# Films with (010) faces: ionisation energy and surface energy

Here is a table of 10 films with (010) faces with their ionisation energy and surface energy, all calculated with PBE in VASP 6.6.1.

| crystal | crystal structure | film | ionisation energy (eV) | surface energy (J/m²) |
|---|---|---|---|---|
| BaAg2SnSe4(010) | I222 | 3.9 Å | 5.67 | 0.17 |
| Al2GaInP4(010) | Cm | 9.9 Å | 5.50 | 0.75 |
| Al2GaAsP2(010) | Imm2 | 7.9 Å | 5.40 | 0.76 |
| Cd5Te4Se(010) | R3m | 9.3 Å | 5.39 | 0.19 |
| Al2GaIn2As5(010) | Cm | 6.3 Å | 5.12 | 0.59 |
| Na3Ag2F5(010) | Immm | 7.3 Å | 5.06 | 0.22 |
| K2TaAgS4(010) | Fddd | 13.5 Å | 5.03 | 0.17 |
| Ge3TeSeS(010) | Cm | 4.0 Å | 5.01 | 0.15 |
| Sb2Te2Se(010) | Cm | 4.2 Å | 4.98 | 0.13 |
| Pb5Se4S(010) | Immm | 6.2 Å | 4.44 | 0.11 |

At the top end of the surface energy column sits Al2GaAsP2(010) with 0.76 J/m². At the bottom end sits Pb5Se4S(010) with 0.11 J/m². On the whole, the ionisation energy rises along with the surface energy: where the surface energy is higher, the ionisation energy is usually higher too. Al2GaIn2As5(010) goes against this. Its surface energy is higher than that of BaAg2SnSe4(010) (0.59 J/m² against 0.17 J/m²), yet its ionisation energy is lower (5.12 eV against 5.67 eV). Averaged over the 3 entries that contain gallium, the surface energy is 0.70 J/m², compared with 0.16 J/m² for the remaining ones.